## Calculated volume per atom and density of crystals of space group I-42d

Here we look at 12 crystals of space group I-42d. Their volume per atom and density, as listed below, are results of calculations with MACE-MPA-0, performed in MACE. The mean atomic mass is included for comparison. It is fixed by the formula and is not a computed result.

\begin{tabular}{lrrr}
\hline
crystal & volume per atom (Å³) & density (g/cm³) & mean atomic mass (u) \\
\hline
Zn2SiO4 & 11.856 & 4.46 & 31.83 \\
AlCuS2 & 18.824 & 3.41 & 38.66 \\
MgSiP2 & 21.153 & 2.24 & 28.58 \\
ZnSnP2 & 23.363 & 4.37 & 61.51 \\
LiAlSe2 & 23.714 & 3.36 & 47.97 \\
LiGaSe2 & 24.188 & 4.03 & 58.65 \\
MgCdS2 & 24.609 & 3.39 & 50.21 \\
ScAgS2 & 24.741 & 3.64 & 54.24 \\
SiSn3 & 25.094 & 6.36 & 96.05 \\
LiInSe2 & 26.933 & 4.31 & 69.93 \\
CdSnAs2 & 29.376 & 5.38 & 95.24 \\
CdGeBi2 & 35.653 & 7.02 & 150.75 \\
\hline
\end{tabular}

The density ranges from 2.24 g/cm³ for MgSiP2 to 7.02 g/cm³ for CdGeBi2. When we compare density and mean atomic mass, we find that the two tend to rise together: a higher density mostly goes with a higher mean atomic mass. Not every crystal fits this picture. For Zn2SiO4 the density is 4.46 g/cm³, which is higher than the 3.64 g/cm³ of ScAgS2, but for ScAgS2 the mean atomic mass is 54.24 u, and that of Zn2SiO4, 31.83 u, is lower. At first sight one might expect ScAgS2, with its heavier atoms, to be the denser crystal. It is not, because each atom occupies more space: 24.741 Å³ for ScAgS2 against 11.856 Å³ for Zn2SiO4. Since density is mean atomic mass over volume per atom, this difference in volume decides the comparison.